**The volume per atom and bulk modulus of crystals that contain bismuth**

Listed below are 13 crystals that contain bismuth together with their volume per atom and bulk modulus, as calculated in CP2K 2026.2 at the PBE+D3(BJ) level.

<table>
<tr><th>crystal</th><th>structure</th><th>volume per atom (Å³)</th><th>bulk modulus (GPa)</th></tr>
<tr><td>Bi2TeO2</td><td>I4/mmm</td><td>20.43</td><td>77</td></tr>
<tr><td>CsBiO2</td><td>R-3m</td><td>20.52</td><td>69</td></tr>
<tr><td>Al2BiAs</td><td>P3m1</td><td>27.34</td><td>54</td></tr>
<tr><td>BiSbSe3</td><td>R3m</td><td>27.36</td><td>41</td></tr>
<tr><td>Al4BiSb3</td><td>Pmm2</td><td>29.86</td><td>52</td></tr>
<tr><td>AlInBiAs</td><td>Pmm2</td><td>30.13</td><td>49</td></tr>
<tr><td>BiSbTe2Se</td><td>P2/m</td><td>31.16</td><td>39</td></tr>
<tr><td>CdSnBiP</td><td>R3m</td><td>31.25</td><td>40</td></tr>
<tr><td>BiSb</td><td>R3m</td><td>32.93</td><td>41</td></tr>
<tr><td>BiSbBr6</td><td>C2</td><td>34.98</td><td>12</td></tr>
<tr><td>AlInBi2</td><td>P-4m2</td><td>35.48</td><td>39</td></tr>
<tr><td>Sr3BiP</td><td>Pm-3m</td><td>37.58</td><td>33</td></tr>
<tr><td>InBi</td><td>zinc blende</td><td>38.98</td><td>35</td></tr>
</table>

There is a tendency, rather than a strict rule, for a larger volume per atom to accompany a lower bulk modulus. The trend does not hold for BiSb and BiSbTe2Se. Although the volume per atom of BiSb is larger (32.93 Å³ against 31.16 Å³), its bulk modulus of 41 GPa is higher than the 39 GPa of BiSbTe2Se. InBi also departs from the pattern when set against BiSbBr6: its volume per atom is larger (38.98 Å³ against 34.98 Å³), yet its bulk modulus is higher (35 GPa against 12 GPa). Compare BiSbBr6 and AlInBi2: their volumes per atom are almost equal, at 34.98 Å³ and 35.48 Å³, whereas their bulk moduli differ markedly, at 12 GPa and 39 GPa. The highest bulk modulus in the table belongs to Bi2TeO2, at 77 GPa, and the lowest to BiSbBr6, at 12 GPa. A word of caution: calculations like these cannot establish that every crystal listed can be made, and some exist only on paper.